Results for crystals of four elements: formation energy and band gap on the k-point mesh

For 15 crystals of four elements, the formation energy and band gap on the k-point mesh were calculated with PBE+U, using VASP, and are collected in the following table. A gap below 0.1 eV counts as zero.

```
crystal,structure,formation energy (eV/atom),gap on the k-point mesh (eV)
YCr4Ni3O12,Im-3,-2.02,0.25
KZnCrF6,Imma,-2.94,3.25
Rb2EuBe2F8,R-3m,-3.57,3.13
Ti2NiAs2O10,P2_1/c,-2.36,3.01
CaHoMn2O6,Pmn2_1,-2.80,0.00
Gd3AlFe2Ge2,Cmcm,-0.41,0.00
Ta2VCrO8,Cmmm,-2.97,1.37
Sr5Cr3Fe2O14,P-3m1,-2.50,0.00
GdLu4In4Pd2,Pbam,-0.69,0.00
YCo2NiO6,Cmcm,-1.70,0.00
La3TiCr5O14,P321,-2.83,1.39
GdAlOs2C,Cmcm,-0.30,0.00
V2Cr2O5F7,C2,-2.59,0.94
SrNb2Co2O9,Cmc2_1,-2.42,1.50
EuTmNiAs2,P6_3mc,-1.08,0.00
```

Similar values of formation energy, -2.94 eV/atom for KZnCrF6 and -2.97 eV/atom for Ta2VCrO8, go here with clearly different band gaps on the k-point mesh: 3.25 eV and 1.37 eV. Where the formation energy is higher, the band gap on the k-point mesh is mostly smaller. An exception is seen with YCr4Ni3O12 and CaHoMn2O6: YCr4Ni3O12 has the higher formation energy (-2.02 eV/atom against -2.80 eV/atom), yet its band gap on the k-point mesh (0.25 eV) is larger than that of CaHoMn2O6 (0.00 eV). The mean band gap on the k-point mesh is 2.44 eV among the 3 crystals that contain fluorine and 0.63 eV among the others.